Crystals of space group Cm: mean nearest-neighbour distance and formation energy

Data: mean nearest-neighbour distance and formation energy of 18 crystals of space group Cm, each value calculated in CP2K 2026.2 with PBE.

| crystal | mean nearest-neighbour distance (Å) | formation energy (eV/atom) |
|---|---|---|
| Pb6TeSe3S2 | 2.9508 | −0.507 |
| In5Ag4Au2Sn | 2.8864 | −0.022 |
| In5Ag4Au3 | 2.8348 | −0.077 |
| Sn4TeSe2S5 | 2.6752 | −0.274 |
| In6SbAs4P | 2.6647 | −0.219 |
| In2AsP | 2.6209 | −0.237 |
| MnZn5Te4Se2 | 2.5690 | −0.594 |
| Nb4AsP3 | 2.5538 | −0.944 |
| Zn2Pb3Se2S3 | 2.5167 | −0.562 |
| Ir4SiGe3 | 2.4605 | −0.243 |
| AlGaInP3 | 2.4180 | −0.442 |
| AlGa3In2P6 | 2.4136 | −0.386 |
| CoNi2RuSi8 | 2.3388 | −0.339 |
| ReWP4 | 2.2767 | −0.345 |
| Ti2CN | 2.1279 | −1.391 |
| VGaSb4O10 | 1.9242 | −1.466 |
| HfTi2VO8 | 1.8724 | −2.989 |
| Al2GaInO6 | 1.8693 | −2.273 |

In most cases, a crystal whose mean nearest-neighbour distance is larger also has a higher formation energy. Compare Pb6TeSe3S2 with Ir4SiGe3: the mean nearest-neighbour distance is 2.9508 Å and 2.4605 Å, so Pb6TeSe3S2 has the larger mean nearest-neighbour distance. The formation energy of Pb6TeSe3S2 (−0.507 eV/atom) is nevertheless lower than that of Ir4SiGe3 (−0.243 eV/atom). Highest value of mean nearest-neighbour distance: Pb6TeSe3S2, 2.9508 Å. Lowest value: Al2GaInO6, 1.8693 Å.